We calculated the effective electron mass and minimum direct gap of 10 crystals that contain sodium with PBE in Quantum ESPRESSO. The table collects the results. The calculations use structures previously relaxed with PBEsol. The mean atomic mass follows from the formula and is not a calculated result.

```
crystal,structure,electron mass (mₑ),mean atomic mass (u),minimum direct gap (eV)
NaYF4,R-3m,0.57,31.3,6.929
NaClO3,P2_1/m,2.51,21.3,5.177
NaLiAl2O4,C222_1,0.46,18.5,4.203
NaLiAl2S4,C222_1,0.36,26.5,3.549
NaLiAl2Se4,C222_1,0.26,50.0,2.621
CsNaI2O8,R-3m,0.62,44.8,2.439
RbNaI2O8,R-3m,0.61,40.9,2.355
NaAg3I4,P-43m,0.22,106.8,1.812
NaAlTe2,I4/mcm,0.28,76.3,1.222
NaIn5S8,F-43m,0.10,61.0,0.507
```

- The minimum direct gap is largest for NaYF4 (6.929 eV) and smallest for NaIn5S8 (0.507 eV).
- A higher mean atomic mass mostly goes with a smaller minimum direct gap.
- Compared with NaLiAl2O4, NaYF4 has the higher mean atomic mass (31.3 u against 18.5 u), yet its minimum direct gap is larger, at 6.929 eV against 4.203 eV.
- In the series NaLiAl2O4 4.203 eV, NaLiAl2S4 3.549 eV, NaLiAl2Se4 2.621 eV, one element moves down its group and the minimum direct gap decreases at each step.

Not all of these crystals are necessarily accessible in practice. Some exist only on paper, and the calculations do not settle this.